The table lists the density and lattice parameter a of 19 crystals of the Cu3Au type, which we calculate with r2SCAN in VASP 6.6.1. We take the mean atomic mass directly from the formula, not from the calculations.

```
crystal  density (g/cm³)   a (Å)  mean atomic mass (u)
LaPb3              10.32  4.9642                   190
Y3W                 7.22  4.6974                   113
Sc3F                2.91  4.4458                    38
Sn3O                7.17  4.4159                    93
Nb3Sn               8.79  4.2191                    99
Si3Sb               4.59  4.2092                    52
Zr3O                6.59  4.1800                    72
Nb3Ag               9.04  4.1406                    97
PtAs3               9.91  4.1274                   105
Ta3Ga              14.69  4.1066                   153
Pt3Pb              19.11  4.0982                   198
KRh3                8.65  4.0569                    87
Mo3Br               9.19  4.0514                    92
Ta3N               15.09  3.9424                   139
TiPt3              17.38  3.9255                   158
NbRu3              10.99  3.9111                    99
Mo3Si               8.83  3.9031                    79
Li3Os               6.83  3.7165                    53
Cr3Be               6.45  3.4887                    41
```

Among the crystals, Pt3Pb reaches the highest density with 19.11 g/cm³, while Sc3F shows the lowest density with 2.91 g/cm³. The mean atomic mass and the density tend to move together: where the mean atomic mass is higher, the density is usually higher too. Y3W departs from this tendency. Its mean atomic mass is higher than that of Mo3Br (113 u against 92 u), but its density is lower (7.22 g/cm³ against 9.19 g/cm³). The lower density of Y3W compared with Mo3Br comes from the room its atoms take up. Its volume per atom is 25.91 Å³, that of Mo3Br is 16.62 Å³, and this difference more than offsets the heavier atoms of Y3W. Grouping the 3 crystals that contain platinum gives a mean density of 15.47 g/cm³. Outside this group the mean is 8.58 g/cm³.